# Table: defect formation energy, outward shift of the neighbours and maximum shift of a host atom for point defects in crystals that contain arsenic

Below are 8 point defects in crystals that contain arsenic with their defect formation energy, outward shift of the neighbours and maximum shift of a host atom, as calculated in UPET 0.3.1 with PET-OMat-S.

| crystal | crystal structure | defect | defect formation energy (eV) | mean outward shift of neighbours (Å) | max. shift of a host atom (Å) |
|---|---|---|---|---|---|
| Al6Sb2As3P | Cm | Al vacancy (site 2 of 6), cell of 35 atoms | 3.429 | −0.287 | 0.7 |
| AlAs | wurtzite | As-on-Al antisite, cell of 36 atoms | 3.065 | 0.131 | 0.1 |
| GaIn2SbAs2 | P3m1 | Ga vacancy (next to 1 As and 3 Sb), cell of 47 atoms | 2.103 | −0.241 | 0.4 |
| Al3Ga2Sb4As | R3m | Ga vacancy (next to 4 Sb), cell of 29 atoms | 2.090 | −0.279 | 0.3 |
| Ga3Sb2As | I-4m2 | Ga vacancy (next to 4 Sb), cell of 29 atoms | 1.812 | −0.368 | 0.4 |
| GaIn2Sb2As | Pmn2_1 | Sb-on-As antisite, cell of 24 atoms | 0.309 | 0.129 | 0.2 |
| Ga2AsP | R3m | As-on-P antisite, cell of 28 atoms | 0.095 | 0.082 | 0.1 |
| In6As5P | Cm | P-on-As antisite (site 1 of 5), cell of 24 atoms | 0.047 | −0.060 | 0.1 |

In terms of outward shift of the neighbours, the Ga vacancy in Ga3Sb2As sits at the low end with −0.368 Å and the As-on-Al antisite in AlAs at the high end with 0.131 Å. On the whole, the outward shift of the neighbours and the maximum shift of a host atom move in opposite directions: a larger outward shift of the neighbours tends to come with a smaller maximum shift of a host atom. The Sb-on-As antisite in GaIn2Sb2As and the P-on-As antisite in In6As5P go the other way. Although the outward shift of the neighbours of the Sb-on-As antisite in GaIn2Sb2As (0.129 Å) is larger than that of the P-on-As antisite in In6As5P (−0.060 Å), the maximum shift of a host atom of the Sb-on-As antisite in GaIn2Sb2As (0.2 Å) is larger than that of the P-on-As antisite in In6As5P (0.1 Å). If we split the table, the 5 crystals that contain antimony average −0.209 Å in outward shift of the neighbours, and the remaining ones 0.051 Å. For the defect energies, atoms are exchanged with the pure elements, and the defects carry no charge.